For 15 crystals that contain nickel, the net spin moments per atom were calculated with PBE using GPAW 26.7.0. The results are collected in the following table. The crystal structures used in these calculations had previously been relaxed with PBEsol. Unlike the other columns, the mean atomic mass is derived from the formula alone and was not calculated.

| crystal | mean atomic mass (u) | net moment per atom (μB) |
|---|---|---|
| Fe5Ni2Pt3 (P4/mmm) | 98.19 | 1.61 |
| Al4CoNi2Rh (Fmm2) | 48.39 | 0.08 |
| MnFeNi9Pt (P4mm) | 69.51 | 0.96 |
| MnNi9Pt2 (P-3m1) | 81.11 | 0.75 |
| Fe4Ni5Pt (P2/m) | 71.19 | 1.42 |
| NiPd (P4/mmm) | 82.56 | 0.51 |
| Fe5Co2NiPt2 (P2/m) | 84.59 | 1.81 |
| MnNi9PdPt (P4mm) | 73.72 | 0.77 |
| Co6Ni5Ru3 (P3m1) | 67.88 | 0.72 |
| MnInNiAu (P-43m) | 106.36 | 0.99 |
| MnNi (P4/mmm) | 56.82 | 0.00 |
| MnNi (CsCl type) | 56.82 | 0.00 |
| CrNiO4 (Pnma) | 29.11 | 0.33 |
| Fe3NiPt (P4mm) | 84.26 | 1.79 |
| FeNi6Pt (Fm-3m) | 75.39 | 0.87 |

Among the crystals in the table, 6 contain iron. Their mean net spin moment per atom is 1.41 μB, while that of the rest is 0.46 μB. A larger net spin moment per atom mostly goes together with a higher mean atomic mass in this table. One departure from the trend concerns MnFeNi9Pt and NiPd. With a net spin moment per atom of 0.96 μB, MnFeNi9Pt lies above NiPd at 0.51 μB, but its mean atomic mass, 69.51 u, is lower than that of NiPd, 82.56 u.

These results do not demonstrate that all of the crystals can be made, and some exist only as hypothetical structures.